Density and lattice parameter a in crystals of the CsCl type that contain indium

The table below lists 12 crystals of the CsCl type that contain indium. For each crystal it gives the density and lattice parameter a. All values were calculated with MACE-MPA-0 in MACE.

| crystal | density (g/cm³) | a (Å) |
|---|---|---|
| TiIn | 6.942 | 3.3887 |
| InAg | 8.697 | 3.4903 |
| CaIn | 4.443 | 3.8685 |
| MgIn | 4.821 | 3.6322 |
| InNi | 9.234 | 3.1482 |
| InGe | 6.772 | 3.5821 |
| InCu | 8.329 | 3.2884 |
| SrIn | 4.914 | 4.0898 |
| InAu | 12.217 | 3.4864 |
| InBr | 4.809 | 4.0663 |
| InTe | 7.049 | 3.8508 |
| GdIn | 8.157 | 3.8118 |

A pattern appears when we sort by density. As the density becomes higher, the lattice parameter a mostly becomes smaller. Some crystals may break the pattern. Take InAg and TiIn as a counterexample. Their density values are 8.697 g/cm³ and 6.942 g/cm³. Their lattice parameter a values are 3.4903 Å and 3.3887 Å. So InAg has the higher density, but its lattice parameter a is larger. Which crystal has the highest density? The answer is InAu, with 12.217 g/cm³. The lowest density is found for CaIn, with 4.443 g/cm³.